# Crystals that contain silicon: calculated volume per atom, maximum atomic spin moment and formation energy

Calculated values of the volume per atom, maximum atomic spin moment and formation energy are presented for 10 crystals that contain silicon. The calculations were carried out with VASP at the PBE+U level. Values of the mean atomic mass are derived from the formula rather than from the calculations.

```
crystal,structure,volume per atom (Å³),max. spin moment of an atom (μB),formation energy (eV/atom),mean atomic mass (u)
GdSiBO5,P3_121,10.99,6.8,-3.38,34.52
YFeSi2O7,C2,11.96,4.4,-3.10,28.45
Li2EuSiO4,P3_121,11.67,6.7,-3.01,32.24
CrCuSi2O6,C222,14.64,3.1,-2.44,26.77
Rb2Co2Si2O7,P-31m,12.26,2.7,-2.18,35.15
Fe3SiO5,Pmn2_1,11.46,3.7,-2.09,30.62
Gd2Mo3Si4,P2_1/c,17.16,6.9,-0.61,79.41
Gd2Cu4SiGe3,P4mm,17.07,6.9,-0.51,81.47
GdNi8Rh2Si2,P4/nmm,12.84,6.9,-0.40,68.37
EuAgSi2,I4_1/amd,20.73,6.7,-0.34,79.00
```

On the whole, the data show a positive tendency, with a larger maximum atomic spin moment mostly found alongside a higher mean atomic mass. Comparing Rb2Co2Si2O7 with YFeSi2O7 illustrates a departure from the trend. With a mean atomic mass of 35.15 u against 28.45 u, Rb2Co2Si2O7 might be expected to follow the pattern, yet its maximum atomic spin moment of 2.7 μB is smaller than the 4.4 μB found for YFeSi2O7.